For 11 crystals of space group Pmm2, we calculated the volume per atom and formation energy with SevenNet-l3i5+D3(BJ), using SevenNet 0.13.0. The results are collected in the table below. Unlike the calculated values, the mean atomic mass comes from the formula rather than from the calculations.

```
crystal    volume per atom (Å³)  formation energy (eV/atom)  mean atomic mass (u)
ZrHf3O8                    11.1                       −3.53                  62.9
Ba2HfTiO6                  13.9                       −3.32                  59.7
BaSrTi2O6                  12.5                       −3.21                  41.7
NaZr2AlO6                  13.3                       −2.80                  32.8
HfTiPb2O6                  13.6                       −2.49                  73.7
Si3SnO8                     9.0                       −2.34                  27.6
MgSnO2                     16.5                       −1.81                  43.8
MgSn3O4                    17.5                       −1.58                  55.6
ZrHf3S8                    20.2                       −1.49                  73.6
ZnSn3O4                    17.4                       −1.26                  60.7
ZnSnO2                     16.6                       −1.18                  54.0
```

Looking at the volume per atom, the largest value belongs to ZrHf3S8 (20.2 Å³) and the smallest to Si3SnO8 (9.0 Å³). The volume per atom and the formation energy largely go together in this set: a larger volume per atom usually comes with a higher formation energy. The trend does not hold for Ba2HfTiO6 and Si3SnO8. Although the volume per atom of Ba2HfTiO6 is larger (13.9 Å³ versus 9.0 Å³), its formation energy (−3.32 eV/atom) is lower than that of Si3SnO8 (−2.34 eV/atom).